Computed maximum gap near the Fermi level and change in volume per atom for point defects in crystals that contain potassium

Below are calculated values for 13 point defects in crystals that contain potassium. The table gives the maximum gap near the Fermi level and change in volume per atom, computed with PBE in GPAW 26.7.0.

| crystal | crystal structure | defect | max. gap near the Fermi level (eV) | change in volume (%) |
|---|---|---|---|---|
| K2MnTe2 | Ibam | 12.5% Sb | 0.4 | -0.3 |
| KZnP | P6_3/mmc | Ca-doped, −1% biaxial strain in the (0001) plane, cell of 24 atoms | 0.6 | -2.2 |
| K3Au3Sb2 | R-3m | Se-doped, cell of 32 atoms | 0.9 | -1.0 |
| K2Te | Immm | Bi-doped, +1% biaxial strain in the (110) plane, cell of 24 atoms | 1.1 | 0.7 |
| K2S | antifluorite | As-doped, cell of 24 atoms | 1.4 | 2.7 |
| K3SbSe4 | R3c | As-doped, cell of 32 atoms | 1.5 | -0.7 |
| KNaSe | half-Heusler | 12.5% Sr | 1.8 | 1.5 |
| KAs4ClO6 | P6/mmm | Ge-doped, cell of 36 atoms | 1.8 | 0.9 |
| KLiTe | P4/nmm | As-doped, −1% biaxial strain in the (001) plane, cell of 24 atoms | 2.0 | -0.7 |
| KLuS2 | R-3m | 25% Sr | 2.1 | -3.4 |
| CsKGaAgF6 | F-43m | Ba-doped, cell of 40 atoms | 2.2 | 0.4 |
| CsK3Br4 | Im-3m | 12.5% Se | 2.8 | -0.2 |
| K4Br3Cl | Pm-3m | S-doped, cell of 32 atoms | 3.3 | -0.1 |

The change in volume per atom is largest for As-doped K2S (2.7 %) and smallest for KLuS2 with 25% Sr (-3.4 %). Across these crystals, the change in volume per atom says little about the maximum gap near the Fermi level.